Calculated electronic permittivities of crystals that contain calcium

The table holds electronic permittivities for 10 crystals that contain calcium. The values come from PBEsol calculations run in the unnamed plane-wave code. Mean atomic mass comes from the formula alone, not from the calculations.

```
crystal     structure  mean atomic mass (u)  electronic relative permittivity
CaTiO3            R3c                    27                               5.8
Ca4LiB3N6       Im-3m                    20                               4.5
BaCaScTaO6      F-43m                    50                               4.9
SrCaTi2O6          R3                    32                               4.7
Ca2CdO3         P-3m1                    40                               4.4
CaSe         P6_3/mmc                    60                               4.5
CaF2           Pmc2_1                    26                               2.3
CaC2         P4_2/mnm                    21                               3.8
SrCa3O4         Pm-3m                    34                               3.9
CaTiO3         I4/mcm                    27                               6.3
```

Electronic permittivity ranges from 2.3 for CaF2 to 6.3 for CaTiO3 (I4/mcm). Sorting by electronic permittivity gives no recognisable order in mean atomic mass. The 3 crystals that contain titanium have a mean electronic permittivity of 5.6, the others one of 4.0.